Calculated values: volume per atom, Debye temperature, density and Poisson's ratio of crystals of three elements

This table covers 8 crystals of three elements. For each it gives volume per atom, Debye temperature, density and Poisson's ratio, as calculated with PBEsol using the unnamed code.

```
crystal   structure  volume per atom (Å³)  elastic Debye temperature (K)  density (g/cm³)  Poisson's ratio
Hg2TeSe         R3m                 31.64                          138.7            7.974             0.36
CuAgBr2       P-4m2                 25.03                          129.0            5.493             0.43
Ba2Ag2O3       C2/m                 22.05                          206.5            5.791             0.34
Zr2TiN     P6_3/mmc                 16.34                          439.3            6.206             0.29
TaNbMo4        Cmmm                 16.00                          412.2           11.372             0.31
InCu4Ag       F-43m                 13.85                          298.4            9.533             0.35
ScGa5N6        P3m1                 11.83                          549.1            5.585             0.31
TiSiO4         Cmmm                  9.10                          939.8            4.258             0.26
```

TiSiO4 has the highest Debye temperature in the table, 939.8 K. CuAgBr2 has the lowest Debye temperature, 129.0 K. Where the Poisson's ratio is higher, the Debye temperature is mostly lower.

An exception is InCu4Ag. It has a higher Poisson's ratio than Ba2Ag2O3 (0.35 and 0.34), yet a higher Debye temperature (298.4 K and 206.5 K). Of these crystals, 3 contain silver. Their mean Debye temperature is 211.3 K, against 495.8 K for the others.